Electron mean free path at 300 K and phonon-limited resistivity at 300 K of crystals of three elements

Here you will find 7 crystals of three elements, each with its electron mean free path at 300 K and phonon-limited resistivity at 300 K. None of these values are measured. They come from r2SCAN calculations run in the unnamed code.

| crystal | electron mean free path at 300 K (nm) | resistivity from phonons at 300 K (μΩ cm) |
|---|---|---|
| Y3InO (Pm-3m) | 5.34 | 31 |
| Al2W5Mo (P-4m2) | 6.07 | 23 |
| Mo2SbAs (P-6m2) | 6.59 | 21 |
| ZrTiSi (P-62m) | 6.90 | 36 |
| Ti2SiN (P6_3/mmc) | 10.60 | 13 |
| MgNiSb (half-Heusler) | 13.22 | 9 |
| CoPdO2 (R-3m) | 48.70 | 5 |

The phonon-limited resistivity at 300 K and the electron mean free path at 300 K mostly move in opposite directions: a higher phonon-limited resistivity at 300 K usually comes with a shorter electron mean free path at 300 K. Compare ZrTiSi with Al2W5Mo. Although ZrTiSi has the higher phonon-limited resistivity at 300 K (36 μΩ cm, against 23 μΩ cm), its electron mean free path at 300 K of 6.90 nm is longer than the 6.07 nm of Al2W5Mo. The phonon-limited resistivity at 300 K ranges from 5 μΩ cm for CoPdO2 to 36 μΩ cm for ZrTiSi.